# Calculated formation energy and volume per atom for crystals of space group P4/nmm

Below are formation energy and volume per atom for 13 crystals of space group P4/nmm. Every value comes from PET-MAD-S 1.6 calculations done in UPET.

```
crystal   formation energy (eV/atom)  volume per atom (Å³)
ZrCuSiP                       -0.794                 15.22
Ge2SeS                        -0.166                 22.44
Cu2Sb                          0.036                 16.13
ZrAuPb2                       -0.191                 23.67
YPt2Si2                       -1.163                 17.14
Be2Ge2Pb                       0.310                 16.74
SrCdSbF                       -1.978                 23.66
Ag2BrCl                       -0.588                 22.93
NaAlGa                        -0.126                 21.36
PbBrF                         -1.942                 22.50
PbClF                         -2.057                 20.51
CaGaN                         -0.864                 15.91
YInPt2As                      -0.797                 20.81
```

Plotted against each other, volume per atom and formation energy scatter without a clear trend in this set.